Calculated values of density, mean nearest-neighbour distance and formation energy are reported here for 17 crystals of space group P-6m2. They were obtained with the unnamed code at the r2SCAN+rVV10 level. The mean atomic mass requires no calculation, being determined by the composition of each crystal.

| crystal | density (g/cm³) | mean nearest-neighbour distance (Å) | formation energy (eV/atom) | mean atomic mass (u) |
|---|---|---|---|---|
| Al2BrN | 3.102 | 2.223 | -0.62 | 36.97 |
| Ga2NCl | 3.936 | 2.196 | -0.41 | 47.23 |
| ZrMo3N4 | 8.641 | 2.187 | -0.76 | 54.39 |
| TaMoS4 | 5.953 | 2.436 | -1.16 | 67.52 |
| GaCu6Sn | 9.135 | 2.571 | -0.03 | 71.21 |
| TiMo3Se8 | 6.372 | 2.535 | -0.85 | 80.62 |
| NbW2MoSe4S4 | 7.038 | 2.486 | -0.89 | 83.39 |
| CdGeSe2 | 4.631 | 2.594 | -0.17 | 85.75 |
| Cr3Co3Ir2 | 13.003 | 2.480 | 0.14 | 89.65 |
| TaNbW2Se4S4 | 7.483 | 2.500 | -0.95 | 90.47 |
| In2IN | 5.500 | 2.574 | 0.03 | 92.64 |
| ScPbAsBr2 | 4.233 | 2.863 | -0.82 | 97.38 |
| WMoSe4 | 7.981 | 2.529 | -0.69 | 99.28 |
| MoTe2 | 7.319 | 2.720 | -0.29 | 117.05 |
| W2Te3Se | 9.437 | 2.676 | -0.19 | 138.24 |
| Pt4SiGe | 16.144 | 2.519 | -0.31 | 146.84 |
| InAu4 | 16.398 | 2.877 | 0.02 | 180.54 |

The mean nearest-neighbour distance ranges from 2.187 Å for ZrMo3N4 to 2.877 Å for InAu4. On the whole, the mean nearest-neighbour distance tends to be larger where the mean atomic mass is higher. A comparison of Pt4SiGe and CdGeSe2 runs against this tendency. Pt4SiGe has the higher mean atomic mass of the two (146.84 u against 85.75 u), while its mean nearest-neighbour distance (2.519 Å) is smaller than that of CdGeSe2 (2.594 Å).

The calculations say nothing about whether all of these crystals can be made. Some of them have so far been described only on paper.